The following table contains calculated Debye temperature and volume per atom for 17 crystals that contain strontium. The calculations were done with PET-OMat-S in UPET.

\begin{tabular}{lrrr}
\hline
crystal & structure & elastic Debye temperature (K) & volume per atom (Å³) \\
\hline
BaSrGe & half-Heusler & 152 & 40.968 \\
SrAlPt & P-6m2 & 167 & 25.060 \\
SrMnBiAs & I4/mmm & 193 & 27.085 \\
SrZrPd2Bi2 & R3m & 202 & 26.313 \\
Ba2Sr2TeSe3 & P4/mmm & 216 & 36.332 \\
SrCdGe & P-6m2 & 221 & 28.349 \\
Sr2CaAsBr3 & P4/mmm & 237 & 33.980 \\
BaSrMg4Sb4 & P2/m & 248 & 32.016 \\
SrCoF6 & R-3m & 274 & 12.786 \\
SrSi2 & I4\_1/amd & 370 & 23.041 \\
BaSrVSbO6 & F-43m & 415 & 13.473 \\
SrCoGe2O6 & C2/c & 426 & 13.056 \\
SrNi2O3 & Cmmm & 432 & 13.388 \\
SrCuO2 & P4/mmm & 469 & 13.562 \\
SrAs2O6 & P-31m & 485 & 12.984 \\
SrCo3O4 & Pm-3m & 489 & 12.117 \\
SrHfO3 & cubic perovskite & 498 & 14.173 \\
\hline
\end{tabular}

There is a general tendency for the volume per atom to be smaller when the Debye temperature is higher. This does not hold for SrHfO3 and SrCoF6. Although the Debye temperature of SrHfO3 is higher (498 K compared with 274 K), its volume per atom of 14.173 Å³ is larger than the 12.786 Å³ of SrCoF6. Of the crystals in the table, SrHfO3 has the highest Debye temperature (498 K) and BaSrGe the lowest (152 K).

Some of the crystals considered here exist only on paper, and these calculations do not establish whether they can be made.